Germanium vacancies in crystals that contain germanium: maximum shift of a host atom and outward shift of the neighbours

The table lists the maximum shift of a host atom and outward shift of the neighbours of 6 germanium vacancies in crystals that contain germanium. We calculate all values with Tersoff in LAMMPS 22 Jul 2025.

| crystal | crystal structure | defect | max. shift of a host atom (Å) | mean outward shift of neighbours (Å) |
|---|---|---|---|---|
| Si5Ge | Pm | Ge vacancy (site 2 of 2), cell of 23 atoms | 0.20 | 0.154 |
| SiGe15 | P3m1 | Ge vacancy (site 12 of 15), cell of 47 atoms | 0.13 | 0.123 |
| SiGe9 | R3m | Ge vacancy (site 2 of 9), cell of 29 atoms | 0.12 | 0.116 |
| Ge | P6_3/mmc | Ge vacancy (site 2 of 2), −3% biaxial strain in the (0001) plane, cell of 31 atoms | 0.10 | 0.073 |
| SiGe | P3m1 | Ge vacancy (next to 4 Ge), cell of 23 atoms | 0.13 | 0.072 |
| Si3Ge4 | R3m | Ge vacancy (site 1 of 8), cell of 41 atoms | 2.64 | -0.665 |

The outward shift of the neighbours ranges from -0.665 Å for the Ge vacancy in Si3Ge4 up to 0.154 Å for the Ge vacancy in Si5Ge. For this set of crystals, knowing the outward shift of the neighbours tells us little about the maximum shift of a host atom.